### Crystals that contain nickel compared by density of states near the Fermi level and Fermi velocity

The rows hold 10 crystals that contain nickel. Their density of states near the Fermi level and Fermi velocity are calculated values, obtained with WC in GPAW 26.7.0. PBE was used for the relaxation that preceded these calculations. The mean atomic mass was not computed. It is read off the chemical formula.

```
crystal,structure,DOS within 0.2 eV of the Fermi level (states/eV per atom),mean atomic mass (u),mean Fermi velocity (×10⁵ m/s)
NiPtSi,half-Heusler,0.632,93.95,6.47
NiH,rock salt,0.418,29.85,4.12
Fe3Ni,Cu3Au type,1.340,56.56,2.48
InNi2Sb,Immm,0.560,88.49,4.82
Mn2CoNi,P4/mmm,0.817,56.88,2.53
CoNiB2,Amm2,0.525,34.81,3.23
AlNiCuAu,F-43m,0.438,86.55,7.87
NiPtSiGe,P4mm,0.284,88.62,5.92
FeNi,CsCl type,1.606,57.27,2.41
AlNiAgPt,P4mm,0.455,97.16,5.22
```

- The density of states near the Fermi level ranges from 0.284 states/eV per atom for NiPtSiGe to 1.606 states/eV per atom for FeNi.
- Sort the rows by Fermi velocity, and the density of states near the Fermi level mostly falls.
- One exception is NiPtSi. Its Fermi velocity is higher than that of NiH, 6.47 ×10⁵ m/s against 4.12 ×10⁵ m/s. Yet its density of states near the Fermi level is higher, 0.632 states/eV per atom against 0.418 states/eV per atom.
- A further exception: AlNiCuAu has a higher Fermi velocity than NiPtSiGe (7.87 ×10⁵ m/s vs. 5.92 ×10⁵ m/s), but its density of states near the Fermi level is higher (0.438 states/eV per atom vs. 0.284 states/eV per atom).